Calculations with LDA in FLEUR give the densities of states near the Fermi level of the 16 crystals of space group P6_3/mmc shown in the table. The crystal structures were relaxed beforehand with r2SCAN. The mean atomic mass is not a result of the calculations. It follows directly from the chemical formula.

```
crystal	mean atomic mass (u)	DOS within 0.2 eV of the Fermi level (states/eV per atom)
Ru2B3	47	0.21
Al3Rh	46	0.21
Hf2InN	121	0.36
Al3Pt	69	0.50
TaNi3	89	0.51
Nb2SbC	80	0.55
MgVN2	26	0.60
Ni2Sn	79	0.61
V2GeC	47	0.66
V2SnC	58	0.74
Co2Si	49	0.90
SrRhAs	88	0.92
Fe3As	61	0.98
Co2Ge	63	1.09
V3Sn	68	1.41
Rh	103	1.46
```

No clear trend connects the density of states near the Fermi level with the mean atomic mass for these crystals. MgVN2 and Ni2Sn have nearly the same density of states near the Fermi level, 0.60 states/eV per atom and 0.61 states/eV per atom, but clearly different mean atomic masses: 26 u and 79 u.